Table of band gaps for crystals that contain silicon

For 13 crystals that contain silicon, the band gaps were calculated with HSE06@PBE in GPAW and are given in the table. Structures relaxed beforehand with LDA were used. Values of the mean atomic mass derive from the formula rather than from the calculations.

```
crystal       structure  band gap (eV)  mean atomic mass (u)
SiGe3            P6_3mc          0.904                  61.5
SiPbO4           Pmn2_1          1.592                  49.9
SiSe2              Fdd2          3.145                  62.0
Zr2SiGeO8          C2/m          3.281                  34.3
SiGe2SnO8          C2/m          4.121                  35.0
In2Si3O9       P6_3/mcm          4.207                  32.7
Si3Ge3N8             C2          4.718                  29.6
Mg2SiGeN4            Pc          4.982                  25.7
Si3SnO8             R3m          5.229                  27.6
Y4ZrHfSi2O14         Cm          6.444                  41.2
HfSi2O6            C222          6.752                  36.7
CaMgSi2O6          C2/c          7.252                  21.7
SiO2           P4_32_12          7.569                  20.0
```

A band gap of 7.569 eV is calculated for SiO2, the largest value in the table. The smallest, 0.904 eV, belongs to SiGe3. Where the mean atomic mass is higher, the band gap is usually smaller. Y4ZrHfSi2O14 does not follow this tendency. Compared with In2Si3O9, it has the higher mean atomic mass (41.2 u against 32.7 u), but the larger band gap (6.444 eV against 4.207 eV).